The table lists maximum atomic spin moment and maximum gap near the Fermi level for 6 point defects in crystals that contain silicon. We compute every value with PBE+D3(BJ), running VASP 6.6.1. The geometry comes from another method: we relax each crystal structure with r2SCAN before computing anything else.

| crystal | crystal structure | defect | max. spin moment of an atom (μB) | max. gap near the Fermi level (eV) |
|---|---|---|---|---|
| Ge2SiN4 | I-42d | Si vacancy, cell of 27 atoms | 0.50 | 1.7 |
| Si3Ge3N8 | Pm | C-doped, cell of 28 atoms | 0.36 | 2.2 |
| Cs2SiF6 | Fm-3m | Cu interstitial, cell of 37 atoms | 0.32 | 2.2 |
| Si3N4 | P6_3/m | N vacancy (site 2 of 2), cell of 41 atoms | 0.10 | 2.4 |
| ZnSiCl6 | R-3 | Zn vacancy, cell of 31 atoms | 0.12 | 2.6 |
| Si5GeN8 | I-4 | 10% In | 0.08 | 2.9 |

Si5GeN8 with 10% In has the largest maximum gap near the Fermi level in the table, 2.9 eV, and the Si vacancy in Ge2SiN4 has the smallest, 1.7 eV. Maximum gap near the Fermi level and maximum atomic spin moment tend to pull in opposite directions here: a larger maximum gap near the Fermi level usually comes with a smaller maximum atomic spin moment. Compare the Zn vacancy in ZnSiCl6 with the N vacancy in Si3N4. With 2.6 eV against 2.4 eV, the Zn vacancy in ZnSiCl6 has the larger maximum gap near the Fermi level, yet its maximum atomic spin moment of 0.12 μB comes out larger than the 0.10 μB we find for the N vacancy in Si3N4.